Substitution energy, change in volume per atom and density of states near the Fermi level computed for a set of point defects in crystals that contain germanium

The table lists the substitution energy, change in volume per atom and density of states near the Fermi level of 16 point defects in crystals that contain germanium, calculated with PBEsol in the unnamed plane-wave code.

| crystal | crystal structure | defect | substitution energy (eV) | change in volume (%) | DOS within 0.4 eV of the Fermi level (states/eV per atom) |
|---|---|---|---|---|---|
| Ni6Pt2Si3Ge | Pm | As-doped, cell of 24 atoms | 1.5 | 3.3 | 0.35 |
| Cu2GeS3 | Imm2 | Cd-doped, cell of 30 atoms | 0.1 | 3.0 | 0.14 |
| SiGe2Pb | P-4m2 | Sb-doped, cell of 32 atoms | 0.4 | 2.6 | 0.18 |
| Pt4Si3Ge | Pm | Sb-doped, cell of 32 atoms | 1.3 | 2.4 | 0.27 |
| PdPtSiGe | P2_1/m | Sb-doped, cell of 32 atoms | 0.8 | 1.8 | 0.29 |
| NiPdSiGe | P2_1 | Pt-doped, cell of 32 atoms | -0.1 | 1.5 | 0.33 |
| Ti4Si3Ge | Fmmm | Zr-doped, cell of 32 atoms | 0.1 | 1.5 | 0.61 |
| SiGeSn2 | P3m1 | Bi-doped, cell of 32 atoms | 0.8 | 1.1 | 0.21 |
| Ti10Si3Ge3 | P-62m | Al-doped, cell of 32 atoms | 1.5 | 0.8 | 0.72 |
| Sr2Ni2SiGe | Pmm2 | Al-doped, cell of 24 atoms | 0.9 | 0.7 | 0.79 |
| VW2Si3Ge3 | Cm | Al-doped, cell of 27 atoms | 0.3 | 0.7 | 0.32 |
| WSiGe | C2/m | As-doped, cell of 36 atoms | 0.4 | 0.2 | 0.21 |
| PdPt3Si2Ge2 | Pm | Al-doped, cell of 32 atoms | -0.7 | 0.1 | 0.25 |
| V3GeN | Cmcm | O-doped, cell of 30 atoms | -0.7 | 0.0 | 0.79 |
| SiGe6C | P3m1 | Ga-doped, cell of 32 atoms | 0.1 | -0.3 | 0.13 |
| Ni4Pt4Si5Ge3 | Pm | Fe-doped, cell of 32 atoms | -0.1 | -0.3 | 0.28 |

The substitution energy and the density of states near the Fermi level appear unrelated across these crystals.